Table of minimum direct gaps, crystals that contain oxygen

For 9 crystals that contain oxygen, minimum direct gaps were calculated with HSE06@PBE, using GPAW. The results are tabulated below. All structures were relaxed with PBEsol before these calculations. The mean atomic mass column comes from the chemical formula, not from the calculations.

```
crystal             structure  minimum direct gap (eV)  mean atomic mass (u)
TaAgO3       cubic perovskite                      4.2                 67.36
LiTa2AgO6                  R3                      4.2                 57.27
TaNbO5                 Pmn2_1                      4.7                 50.55
MgZnCd2O4                  Cm                      1.9                 47.31
NbSbO4                   Cmmm                      1.5                 46.44
HfSiO4                   C2/m                      6.8                 45.10
HfSiO4                 Pmn2_1                      4.9                 45.10
BaMgAg2P2O8             P-3m1                      4.8                 40.52
Na6S5O                   P31m                      2.5                 26.19
```

HfSiO4 (C2/m) has the largest minimum direct gap, 6.8 eV. NbSbO4 has the smallest, 1.5 eV. Minimum direct gap and mean atomic mass show no clear relation in this table.

Calculations of this kind leave open whether each crystal can be made. Some of them exist only on paper.